The following 20 crystals that contain tin are shown with formation energy, minimum direct gap and mean nearest-neighbour distance. The calculations used r2SCAN+rVV10 and were run in the unnamed plane-wave code. The mean atomic mass is not a calculated result. It follows from the formula.

| crystal | formation energy (eV/atom) | mean atomic mass (u) | minimum direct gap (eV) | mean nearest-neighbour distance (Å) |
|---|---|---|---|---|
| Zr2TiSnO8 (I-42m) | −3.1483 | 39.75 | 2.7 | 1.980 |
| ZrTiSnSe6 (Cm) | −1.0660 | 81.29 | 0.7 | 2.608 |
| HfSnS4 (P2/m) | −1.1812 | 70.91 | 1.1 | 2.546 |
| Ti3SnPb2O9 (P-3m1) | −2.5340 | 54.71 | 1.6 | 2.117 |
| CaSnO2 (P4mm) | −2.1865 | 47.70 | 2.2 | 2.183 |
| Ba2TiSnO6 (Fm-3m) | −3.0312 | 53.72 | 3.5 | 2.164 |
| MgSnSe2 (P4/nmm) | −0.6808 | 75.24 | 0.9 | 2.710 |
| GeSnSeS (Pm) | −0.3856 | 75.59 | 1.1 | 2.560 |
| MgZn2Sn3O6 (P3m1) | −1.4874 | 50.60 | 1.1 | 2.051 |
| La2SnPbO6 (R-3) | −2.6425 | 69.97 | 3.1 | 2.170 |
| SiSn2PbO8 (Cmmm) | −1.8871 | 50.06 | 0.9 | 1.919 |
| Pt2Sn3S10 (C2/m) | −0.5755 | 71.13 | 1.8 | 2.468 |
| HfAl2SnO6 (P4/mmm) | −2.7336 | 44.72 | 2.5 | 1.973 |
| SnS (Cmcm) | −0.5578 | 75.38 | 0.9 | 2.574 |
| Sn4Te2SeS (Pm) | −0.3742 | 105.13 | 0.9 | 2.749 |
| BeCdSn2P4 (I-4) | −0.2092 | 60.34 | 1.2 | 2.326 |
| ZnSnAsP (Cc) | −0.2547 | 72.50 | 0.8 | 2.426 |
| TiSnO3 (cubic perovskite) | −2.4247 | 42.91 | 1.3 | 2.115 |
| Cs2Sn2O3 (R-3m) | −1.6166 | 78.75 | 1.1 | 2.373 |
| Sr2TiSnO6 (Fm-3m) | −3.0340 | 43.78 | 3.6 | 2.125 |

Crystals with a larger minimum direct gap mostly have a lower formation energy. Compare BeCdSn2P4 and ZrTiSnSe6. The minimum direct gap is larger for BeCdSn2P4 (1.2 eV) than for ZrTiSnSe6 (0.7 eV). The formation energy is higher for BeCdSn2P4 (−0.2092 eV/atom) than for ZrTiSnSe6 (−1.0660 eV/atom). The formation energy is highest for BeCdSn2P4 (−0.2092 eV/atom) and lowest for Zr2TiSnO8 (−3.1483 eV/atom).